# Overview of crystals that contain aluminium with calculated transverse speed of sound, bulk modulus and mean nearest-neighbour distance

The values in this table come from HSE12s calculations in the unnamed plane-wave code and cover the transverse speed of sound, bulk modulus and mean nearest-neighbour distance of 7 crystals that contain aluminium.

```
crystal     structure  transverse speed of sound (km/s)  bulk modulus (GPa)  mean nearest-neighbour distance (Å)
Al3NiAg2       P4/mmm                               2.5                 103                                2.653
Al2NiAg       Heusler                               2.6                 135                                2.622
Al2NiCu       Heusler                               3.4                 147                                2.523
Al4Co2RhRu     I4/mmm                               4.5                 214                                2.489
Al4Co2AgRu     I4/mmm                               4.0                 182                                2.461
AlGaAu2O4        R-3m                               2.7                 194                                1.984
AlGaCu2O4        R-3m                               3.6                 184                                1.874
```

Of all entries, Al4Co2RhRu reaches the highest transverse speed of sound (4.5 km/s), while Al3NiAg2 shows the lowest (2.5 km/s). The table shows a tendency for the transverse speed of sound to increase along with the bulk modulus. The tendency does not hold between AlGaAu2O4 and Al4Co2AgRu: the bulk modulus is 194 GPa for AlGaAu2O4 and 182 GPa for Al4Co2AgRu, but the transverse speed of sound is 2.7 km/s for AlGaAu2O4 and 4.0 km/s for Al4Co2AgRu, so AlGaAu2O4 has the lower transverse speed of sound.